Each row of the table is one of 12 selenium-doped crystals that contain antimony, and the columns give its change in volume per atom, substitution energy and distance to the site's neighbours. The numbers were calculated in MACE with MACE-MPA-0.

```
crystal     crystal structure                                                               defect  change in volume (%)  substitution energy (eV)  mean distance to neighbours (Å)
K2Mg2SbAs                C2/c                                           Se-doped, cell of 24 atoms                   0.0                      −1.0                           2.8081
BaZnSnSb2              Cmc2_1                                           Se-doped, cell of 30 atoms                  −0.1                      −0.9                           3.2157
In2SbP                    R3m                                           Se-doped, cell of 28 atoms                  −1.2                      −0.7                           2.7707
GaInSb2                    Cm  Se-doped, +2% biaxial strain in the (11-20) plane, cell of 36 atoms                  −0.4                      −0.7                           2.7469
GaIn2Sb2As               P3m1                                           Se-doped, cell of 24 atoms                  −0.9                      −0.6                           2.7450
Ga2SbAs                 P-4m2                                           Se-doped, cell of 32 atoms                  −0.9                      −0.5                           2.6135
AlGa3Sb4                 P3m1                                           Se-doped, cell of 32 atoms                  −0.6                      −0.3                           2.6558
GaIn4SbP4                 R3m                                           Se-doped, cell of 30 atoms                   0.8                      −0.3                           2.7242
Ga3InSb4                  R3m                                           Se-doped, cell of 32 atoms                  −0.4                      −0.2                           2.6707
AlIn2SbP2                P3m1                                           Se-doped, cell of 24 atoms                   1.1                      −0.2                           2.7001
Ga4SbAsP2                 R3m                                           Se-doped, cell of 32 atoms                   0.7                      −0.1                           2.5819
AlB2Sb2As                P3m1                                           Se-doped, cell of 24 atoms                  −1.4                       0.2                           2.2983
```

The highest substitution energy here is that of Se-doped AlB2Sb2As, 0.2 eV, and the lowest is that of Se-doped K2Mg2SbAs, −1.0 eV. The distance to the site's neighbours and the substitution energy mostly move in opposite directions: a larger distance to the site's neighbours usually comes with a lower substitution energy. Compare Se-doped AlIn2SbP2 with Se-doped Ga2SbAs. Although Se-doped AlIn2SbP2 has the larger distance to the site's neighbours (2.7001 Å, against 2.6135 Å), its substitution energy of −0.2 eV is higher than the −0.5 eV of Se-doped Ga2SbAs. Of the crystals in the table, 3 contain aluminium. Their substitution energy averages −0.1 eV, while the other crystals average −0.6 eV.

Defect energies in this set are for neutral defects, with atoms exchanged with the pure elements.